We run PBE calculations in GPAW on 10 films with (010) faces and collect their electron affinity, minimum direct gap, mean nearest-neighbour distance and ionisation energy in the table below.

| crystal | crystal structure | film | electron affinity (eV) | minimum direct gap (eV) | mean nearest-neighbour distance (Å) | ionisation energy (eV) |
|---|---|---|---|---|---|---|
| Ge2SnTe2Se(010) | Cm | 8.5 Å | 3.97 | 0.8 | 2.742 | 4.72 |
| Mg2Cd3Te4Se(010) | Cm | 4.6 Å | 3.42 | 2.3 | 2.686 | 5.69 |
| AlGa3Bi2As2(010) | Cm | 4.3 Å | 3.69 | 1.4 | 2.528 | 4.83 |
| CuAgS(010) | Cmcm | 10.3 Å | 4.33 | 0.9 | 2.288 | 4.81 |
| Ga2InAs3(010) | Imm2 | 18.7 Å | 4.40 | 0.5 | 2.516 | 4.87 |
| Al3Ga3Bi2SbAs3(010) | Cm | 6.4 Å | 4.59 | 0.3 | 2.551 | 4.77 |
| KCdCl3(010) | Pnma | 4.1 Å | 3.35 | 4.2 | 2.598 | 7.55 |
| YTaO4(010) | C2/c | 16.6 Å | 3.54 | 3.6 | 1.957 | 7.09 |
| Ga2S3(010) | Cc | 9.8 Å | 4.43 | 1.8 | 2.266 | 6.24 |
| Cd3TeSeS(010) | Imm2 | 6.6 Å | 4.13 | 1.2 | 2.612 | 5.36 |

The ionisation energy runs from 4.72 eV for Ge2SnTe2Se(010) up to 7.55 eV for KCdCl3(010). When the ionisation energy goes up, the minimum direct gap mostly goes up with it. Ga2InAs3(010) breaks this: its ionisation energy is 4.87 eV against 4.81 eV for CuAgS(010), so it has the higher ionisation energy, yet its minimum direct gap of 0.5 eV is smaller than the 0.9 eV of CuAgS(010).